### Mean nearest-neighbour distance, formation energy and density of crystals of space group Cm

For 14 crystals of space group Cm I ran PET-OMat-S+D3(BJ) calculations in UPET to get the mean nearest-neighbour distance, formation energy and density. The values are in the table. Unlike the other columns, the mean atomic mass is not computed but read off the formula.

| crystal | mean nearest-neighbour distance (Å) | formation energy (eV/atom) | density (g/cm³) | mean atomic mass (u) |
|---|---|---|---|---|
| Cd5PbTeS5 | 2.58 | −0.5544 | 5.3 | 88.10 |
| Mo3TeSe4S | 2.50 | −0.6595 | 7.0 | 84.82 |
| Al3In3Sb5P | 2.59 | −0.0743 | 4.9 | 88.77 |
| SbPN2Cl4 | 1.93 | −0.5130 | 2.7 | 40.32 |
| GaAsP2 | 2.36 | −0.0159 | 4.5 | 51.65 |
| CsKSe3 | 2.83 | −0.8234 | 4.0 | 81.78 |
| AsPN2Cl4 | 1.86 | −0.5194 | 2.4 | 34.46 |
| Al4GaSb4As | 2.58 | −0.1210 | 4.4 | 73.96 |
| BiPN2Cl4 | 1.98 | −0.3380 | 3.4 | 51.22 |
| W4Se3S5 | 2.44 | −0.8008 | 8.5 | 94.38 |
| W4TeSe6S | 2.52 | −0.5344 | 9.3 | 114.07 |
| ZrHfSn4Se4S8 | 2.60 | −0.8343 | 5.2 | 73.16 |
| InBi2SbTe4Se2 | 2.93 | −0.2597 | 7.2 | 132.29 |
| AlGaIn2AsP3 | 2.43 | −0.2984 | 4.4 | 61.77 |

As a rough rule, a higher mean atomic mass comes with a higher density in these crystals. I note CsKSe3 as an exception. Against GaAsP2, it has the higher mean atomic mass (81.78 u against 51.65 u), while its density is lower (4.0 g/cm³ against 4.5 g/cm³). For CsKSe3 the volume per atom is 33.7 Å³, against 19.0 Å³ for GaAsP2. This is why CsKSe3 is less dense, even with its heavier atoms. The series AsPN2Cl4 2.4 g/cm³, SbPN2Cl4 2.7 g/cm³, BiPN2Cl4 3.4 g/cm³ shows the density going up with each step down the group.